Computed gap between filled and empty levels and maximum atomic spin moment for point defects in crystals that contain magnesium

Below are 10 point defects in crystals that contain magnesium with their gap between filled and empty levels and maximum atomic spin moment, each calculated with PBE+D3(BJ) using CP2K 2026.2. A separate method, PBE, supplies the relaxed crystal structures used here.

| crystal | crystal structure | defect | gap between filled and empty levels (eV) | max. spin moment of an atom (μB) |
|---|---|---|---|---|
| Mg2Zn3O5 | R3m | 20% N | 0.00 | 1.0 |
| Mg4Si3SnN8 | C2 | Mg-on-Si antisite (site 2 of 2), cell of 32 atoms | 0.00 | 0.4 |
| Mg5Zn2O7 | C2/m | Zn vacancy, cell of 27 atoms | 0.00 | 0.3 |
| Mg3Zn2O5 | R-3m | Zn vacancy, cell of 39 atoms | 0.00 | 0.2 |
| MgO | P6_3/mmc | Mg vacancy, cell of 31 atoms | 0.00 | 0.4 |
| Mg2B2O5 | P-1 | 12.5% Ga | 0.06 | 0.7 |
| Mg2SiSnN4 | I-4 | Si vacancy, cell of 31 atoms | 0.22 | 0.9 |
| MgZnCdO3 | Imm2 | Cu-doped, cell of 30 atoms | 0.50 | 0.7 |
| MgF2 | P4_2/mnm | S-doped, +1.5% biaxial strain in the (001) plane, cell of 24 atoms | 1.12 | 1.0 |
| CaMgF4 | Cmmm | Sb-doped, cell of 24 atoms | 1.18 | 1.0 |

Crystals with a larger maximum atomic spin moment tend to have a larger gap between filled and empty levels as well, though not in every case. Compared with Cu-doped MgZnCdO3, Mg2Zn3O5 with 20% N has a larger maximum atomic spin moment (1.0 μB against 0.7 μB) and still a gap between filled and empty levels that is smaller (0.00 eV against 0.50 eV). A mean maximum atomic spin moment of 0.6 μB holds for the 6 crystals that contain oxygen, against 0.8 μB for the rest.